### Tungsten-doped crystals and their substitution energy, distance to the site's neighbours and change in volume per atom

The table lists the substitution energy, distance to the site's neighbours and change in volume per atom of 10 tungsten-doped crystals. All values were calculated with SevenNet-l3i5 in SevenNet 0.13.0.

| crystal | crystal structure | defect | substitution energy (eV) | mean distance to neighbours (Å) | change in volume (%) |
|---|---|---|---|---|---|
| NbMoN2 | P-3m1 | W-doped, cell of 32 atoms | -1.27 | 2.082 | 0.568 |
| MoSi2 | I4/mmm | W-doped, cell of 27 atoms | 0.46 | 2.639 | 0.087 |
| MoGe2 | I4/mmm | W-doped, +1% biaxial strain in the (001) plane, cell of 27 atoms | 0.57 | 2.726 | 0.000 |
| TiC | rock salt | W-doped, cell of 32 atoms | 1.16 | 2.177 | 0.074 |
| SrNbRu2Si2 | P4mm | W-doped, cell of 24 atoms | 1.40 | 2.739 | -0.916 |
| NaFeAs | P4/nmm | W-doped, cell of 24 atoms | 1.55 | 2.739 | 0.332 |
| HfNbCN | R3m | W-doped, cell of 28 atoms | 1.90 | 2.218 | -0.078 |
| HfTi2N3 | P-3m1 | W-doped, cell of 24 atoms | 3.66 | 2.158 | -1.129 |
| HfMoN2 | P-6m2 | W-doped, cell of 36 atoms | 4.00 | 2.242 | -0.760 |
| ZrHfN2 | P4/mmm | W-doped, cell of 32 atoms | 4.36 | 2.355 | -0.621 |

The substitution energy and the change in volume per atom tend to move in opposite directions. There may be exceptions. Compare W-doped NaFeAs with W-doped MoGe2. W-doped NaFeAs has a substitution energy of 1.55 eV, W-doped MoGe2 one of 0.57 eV. Still, W-doped NaFeAs has a larger change in volume per atom, with 0.332 % against 0.000 %. W-doped NbMoN2 has the largest change in volume per atom, with 0.568 %. W-doped HfTi2N3 has the smallest, with -1.129 %. The mean change in volume per atom is -0.647 % for the 4 crystals that contain hafnium. It is 0.024 % for the others.